The following table holds calculated volume per atom and density for 9 crystals that contain potassium. The calculations used PBEsol+U and were run in Quantum ESPRESSO. The mean atomic mass requires no calculation of the crystal. It follows from the formula alone.

\begin{tabular}{lrrrr}
\hline
crystal & structure & volume per atom (Å³) & density (g/cm³) & mean atomic mass (u) \\
\hline
Cs2KCrF6 & Fm-3m & 18.02 & 4.34 & 47 \\
K2PdO2 & Immm & 16.83 & 4.28 & 43 \\
CsRbKCrF6 & F-43m & 17.61 & 3.99 & 42 \\
KCdF3 & cubic perovskite & 16.94 & 4.09 & 42 \\
KPdF3 & cubic perovskite & 15.14 & 4.44 & 41 \\
Rb2KCrF6 & Fm-3m & 17.16 & 3.64 & 38 \\
K2ZnO2 & Immm & 17.26 & 3.38 & 35 \\
KFeF3 & cubic perovskite & 13.98 & 3.61 & 30 \\
KMnF3 & cubic perovskite & 14.99 & 3.35 & 30 \\
\hline
\end{tabular}

No crystal here exceeds KPdF3 in density, and none falls below KMnF3. As a tendency, the mean atomic mass is higher in those crystals whose density is higher.

KPdF3 and K2PdO2 go against this tendency: KPdF3 has the higher density of the two (4.44 g/cm³ against 4.28 g/cm³), yet its mean atomic mass, 41 u, is lower than that of K2PdO2, 43 u. Although the atoms of K2PdO2 are heavier, it is the less dense of the two because they take up more room: 16.83 Å³ per atom against 15.14 Å³ for KPdF3. Similar densities, 3.64 g/cm³ and 3.61 g/cm³, go with clearly different mean atomic masses in Rb2KCrF6 and KFeF3: 38 u and 30 u.